**Calculated band gaps of crystals of space group R3m that contain sulfur**

For 14 crystals of space group R3m that contain sulfur I ran LDA calculations in Quantum ESPRESSO. The table shows the resulting band gaps. The structures were relaxed beforehand with r2SCAN, not with the method used for these values. I didn't compute the mean atomic mass. It is simply worked out from the formula.

| crystal | mean atomic mass (u) | band gap (eV) |
|---|---|---|
| Na3TaSe3S | 65 | 2.703 |
| Li3TaSe3S | 59 | 2.646 |
| Zn2BeS3 | 39 | 2.594 |
| ZnS | 49 | 1.926 |
| Al4CdAs4S | 55 | 1.319 |
| HgPbS2 | 118 | 0.644 |
| ZnCd4Se2S3 | 77 | 0.322 |
| Cd5Se4S | 91 | 0.272 |
| Ga4CdAs4S | 72 | 0.181 |
| Cd5Te2SeS2 | 96 | 0.000 |
| CdHg3S4 | 105 | 0.000 |
| HgS | 116 | 0.000 |
| Cd2TeS | 96 | 0.000 |
| CdHgS2 | 94 | 0.000 |

Averaged over the 8 crystals that contain cadmium, the band gap is 0.262 eV. For the rest it is 1.752 eV. In general, the band gap goes down as the mean atomic mass goes up. Where the mean atomic mass is higher, the band gap tends to be smaller. I'd point to HgPbS2 and CdHgS2 as one exception. The mean atomic mass is 118 u for HgPbS2 and 94 u for CdHgS2, while the band gap is 0.644 eV for HgPbS2 and 0.000 eV for CdHgS2, so the band gap of HgPbS2 is larger despite its higher mean atomic mass.